# Worked example: surface energy and mean nearest-neighbour distance of films that contain aluminium

Consider 8 films that contain aluminium. For each of them, surface energy and mean nearest-neighbour distance were calculated with SevenNet-l3i5, using SevenNet 0.13.0, and the results are collected in the table.

| crystal | crystal structure | film | surface energy (J/m²) | mean nearest-neighbour distance (Å) |
|---|---|---|---|---|
| MgAlInO4(11-20) | R3m | 5.0 Å | 1.2 | 1.9155 |
| Al2CO(11-20) | R3m | 4.8 Å | 1.4 | 1.8582 |
| AlGa2In2As5(11-20) | R3m | 6.3 Å | 0.5 | 2.5096 |
| Al3Ni(11-20) | R-3m | 7.2 Å | 1.2 | 2.4842 |
| TiAl3(100) | I4/mmm | 7.6 Å | 1.5 | 2.7041 |
| YAlO3(11-20) | R-3c | 7.9 Å | 1.2 | 1.9472 |
| AlCo2Ni(100) | I4/mmm | 3.5 Å | 2.0 | 2.3685 |
| Al2CoRh(110) | P4/mmm | 6.2 Å | 1.8 | 2.4713 |

If the crystals are sorted by mean nearest-neighbour distance, the surface energy column does not follow in any clear way. For AlGa2In2As5(11-20) the mean nearest-neighbour distance is 2.5096 Å, for Al3Ni(11-20) it is 2.4842 Å, nearly equal. Their surface energy, however, is 0.5 J/m² and 1.2 J/m² respectively. Of all entries, TiAl3(100) shows the largest mean nearest-neighbour distance (2.7041 Å), while Al2CO(11-20) shows the smallest (1.8582 Å).